Computed elastic constant C11 and Young's modulus across crystals that contain niobium

For 10 crystals that contain niobium I computed the elastic constant C11 and Young's modulus with PET-MAD-S 1.6 in UPET, and the results are collected in the table below. Whether all of these crystals can actually be made is not something these calculations can answer, and some have so far existed only on paper.

| crystal | structure | C11 (GPa) | Young's modulus (GPa) |
|---|---|---|---|
| ZrNbN2 | P3m1 | 356 | 267.9 |
| HfNb2WN4 | P-6m2 | 494 | 402.9 |
| Nb2Ge2BiSb | P4mm | 176 | 191.0 |
| Nb4VC2N3 | P-6m2 | 486 | 432.3 |
| NbVCN | P3m1 | 530 | 424.7 |
| Nb2Mo | P-3m1 | 179 | 105.2 |
| NbW3 | P4/mmm | 335 | 263.3 |
| Ta3NbC2 | P3m1 | 413 | 279.2 |
| Zr3Nb2C5 | I4/mmm | 447 | 405.0 |
| HfTa2NbC4 | I4/mmm | 605 | 395.8 |

Looking at the elastic constant C11, the extremes are HfTa2NbC4 at 605 GPa and Nb2Ge2BiSb at 176 GPa. Crystals with a higher Young's modulus tend to have a higher elastic constant C11 as well, though the trend is not strict. The trend breaks for Nb4VC2N3 relative to HfTa2NbC4, where a higher Young's modulus (432.3 GPa rather than 395.8 GPa) comes with an elastic constant C11 that is lower, namely 486 GPa rather than 605 GPa. For the 5 crystals that contain carbon, the mean elastic constant C11 is 496 GPa. The rest of the table averages 308 GPa.